Calculations with r2SCAN+D4 in the unnamed code give the effective electron mass and volume per atom shown here. The set holds 10 crystals that contain tellurium. The calculations do not give the mean atomic mass. It follows directly from the formula.

```
crystal      structure  electron mass (mₑ)  mean atomic mass (u)  volume per atom (Å³)
Cs6TeSF2         Fm-3m               0.289                 99.51                  37.6
Mg2CdHg2Te5       C222               0.102                120.02                  34.3
Sb2Te3            R-3m               0.115                125.26                  33.1
Bi3SbTe3Se3        R3m               0.190                136.84                  31.6
In6TeSe2S3          Cm               0.151                 89.22                  29.4
Al2TeSe          P-6m2               0.481                 65.13                  28.3
Ga2TeSe          P-6m2               0.133                 86.50                  27.7
Al4TeSe2S         P3m1               0.479                 53.19                  25.8
AlGaTeS2            Cc               0.400                 57.69                  25.4
LaBiTeO2          I4mm               0.208                101.50                  21.1
```

At the top of the range is Al2TeSe, with the largest effective electron mass: 0.481 mₑ. At the bottom is Mg2CdHg2Te5, with 0.102 mₑ. In most cases, the mean atomic mass is lower when the effective electron mass is larger. This is a tendency, not a law. LaBiTeO2 goes against this. Its effective electron mass is larger than that of Ga2TeSe, 0.208 mₑ against 0.133 mₑ. Yet its mean atomic mass is higher: 101.50 u against 86.50 u. A mean effective electron mass of 0.453 mₑ holds for the 3 crystals that contain aluminium. The remaining crystals average 0.170 mₑ.